Minimum direct gap and ionisation energy of films that contain zinc

So what we're looking at is minimum direct gap and ionisation energy for 17 films that contain zinc, all calculated with PBE0@PBE in GPAW. We took the structures as relaxed with PBEsol and then ran the calculations on them.

```
crystal            crystal structure                     film  minimum direct gap (eV)  ionisation energy (eV)
ZnCdTe2(11-20)                   R3m                    4.4 Å                    3.623                   6.238
Mg3Zn2O5(001)                   Immm                    7.5 Å                    3.379                   5.903
Zn2SeS(10-10)                 P6_3mc                   16.8 Å                    3.377                   6.620
Zn2PI(11-20)                    P3m1                    8.1 Å                    3.549                   6.311
Zn4SeS3(010)                      Cm                    5.8 Å                    4.527                   7.272
MgZnSeS(11-20)                  P3m1                    4.0 Å                    4.908                   7.534
Zn3Hg2SeS4(11-20)                  –   8 Å, Se at the surface                    3.085                   6.787
MgZn2SeS2(11-20)                P3m1                    3.9 Å                    4.622                   7.266
ZnCd2SeS2(100)                 I-4m2                    8.1 Å                    3.194                   6.729
MgZn2Te2Se(100)                 Imm2                    8.5 Å                    3.567                   6.372
ZnSnP2(110)                    I-42d                    4.0 Å                    2.918                   6.188
Zn3SeS2(100)                    Imm2                    5.8 Å                    4.188                   7.045
ZnCdSeS(11-20)                   R3m                    4.1 Å                    3.941                   6.962
MgZn4S5(100)                     I-4                   12.8 Å                    3.503                   7.208
MgZn3O4(010)                      Cm                    4.9 Å                    4.411                   7.683
Zn3AsP5(001)                       –  14 Å, As at the surface                    3.141                   5.580
MgZnSe2(11-20)                  P3m1                    8.2 Å                    4.112                   7.107
```

The ionisation energy spans from 5.580 eV for Zn3AsP5(001) up to 7.683 eV for MgZn3O4(010). There's a tendency here. Where the minimum direct gap is larger, the ionisation energy is usually higher as well. Not every crystal fits, though. ZnCdTe2(11-20) has a minimum direct gap of 3.623 eV against 3.085 eV for Zn3Hg2SeS4(11-20), but its ionisation energy, at 6.238 eV, is lower than the 6.787 eV of Zn3Hg2SeS4(11-20). The 3 crystals that contain phosphorus have a mean ionisation energy of 6.026 eV, and the rest have one of 6.909 eV.